**Crystals of space group R3m that contain sulfur: elastic constant C12, effective electron mass and elastic constant C11**

Here we look at 6 crystals of space group R3m that contain sulfur. For each one, rev-vdW-DF2 calculations in VASP gave the elastic constant C12, effective electron mass and elastic constant C11 shown in the table.

```
crystal,C12 (GPa),electron mass (mₑ),C11 (GPa)
WS2,55,0.56,244.33
Al2SeS,27,0.46,101.21
ZnSnS2,29,0.43,81.46
GeSnTeS,23,0.28,87.39
HgSnS2,29,0.23,39.99
In2SeS,22,0.10,67.74
```

As a rule, the larger the effective electron mass, the higher the elastic constant C11, though not without exceptions. One pair that goes against it is ZnSnS2 (effective electron mass 0.43 mₑ, elastic constant C11 81.46 GPa) and GeSnTeS (effective electron mass 0.28 mₑ, elastic constant C11 87.39 GPa). ZnSnS2 has the larger effective electron mass, yet its elastic constant C11 is lower. Start with the extremes: the effective electron mass is largest for WS2, at 0.56 mₑ, and smallest for In2SeS, at 0.10 mₑ.